**Calculated minimum direct gaps for crystals that contain indium**

I calculated the minimum direct gaps of 6 crystals that contain indium with PBE+D3, using ABINIT 10.8.3, and the values are collected in the table below. The structures themselves come from an earlier relaxation with PBE+D3(BJ). Unlike the other columns, the mean atomic mass needs no calculation. The formula determines it.

\begin{tabular}{lrr}
\hline
crystal & minimum direct gap (eV) & mean atomic mass (u) \\
\hline
InSe (R3m) & 0.316 & 97 \\
GaInSeS (P-3m1) & 0.639 & 74 \\
In4TeSe2S (P3m1) & 0.256 & 97 \\
InSe (P-6m2) & 0.310 & 97 \\
Ga3InSe2S2 (P3m1) & 0.923 & 68 \\
InTe (P6\_3/mmc) & 0.296 & 121 \\
\hline
\end{tabular}

There is a loose tendency for crystals with a larger minimum direct gap to have a lower mean atomic mass. Compare InTe with In4TeSe2S. The minimum direct gap of InTe is 0.296 eV, that of In4TeSe2S 0.256 eV, but the mean atomic mass of InTe, 121 u, is higher than that of In4TeSe2S, 97 u. If I take only the 3 crystals that contain sulfur, the minimum direct gap averages 0.606 eV. The others average 0.307 eV. The minimum direct gap ranges from 0.256 eV for In4TeSe2S up to 0.923 eV for Ga3InSe2S2.